### Calculated minimum direct gaps for crystals of three elements

For 11 crystals of three elements we calculated the minimum direct gaps with vdW-DF-C09, using SIESTA 5.4.2, and the results are collected in the table below. The geometries used here come from earlier relaxations with r2SCAN+rVV10. Unlike the other columns, the mean atomic mass comes straight from the chemical formula and was not calculated.

```
crystal   structure  minimum direct gap (eV)  mean atomic mass (u)
InBN2          Aem2                    2.031                  38.4
GaBN2          Aem2                    3.351                  27.1
ZrHfSe4        P2/m                    0.617                  97.6
HfPtS4         P2/m                    0.916                  83.6
WMoSe4         C2/m                    1.426                  99.3
Pb3SeO6        Cmcm                    2.017                  79.7
AlBN2          Pmm2                    2.864                  16.5
Pb3SO6         Cmcm                    2.770                  75.0
AlBN2         P-6m2                    2.382                  16.5
SnSb2Te4       R-3m                    0.269                 124.7
GaBN2         P-6m2                    1.813                  27.1
```

At one end of the range sits GaBN2 (Aem2), whose minimum direct gap is 3.351 eV, and at the other end sits SnSb2Te4, with 0.269 eV. On the whole, crystals with a higher mean atomic mass tend to have a smaller minimum direct gap, although the trend is not without exceptions.

Pb3SO6 and GaBN2 (P-6m2) go against this tendency: with a mean atomic mass of 75.0 u, Pb3SO6 exceeds GaBN2 (P-6m2) (27.1 u) in this respect, yet its minimum direct gap, 2.770 eV, is larger than that of GaBN2 (P-6m2), 1.813 eV. Taken as a group, the 5 crystals that contain boron average 2.488 eV in minimum direct gap, against 1.336 eV for all other entries.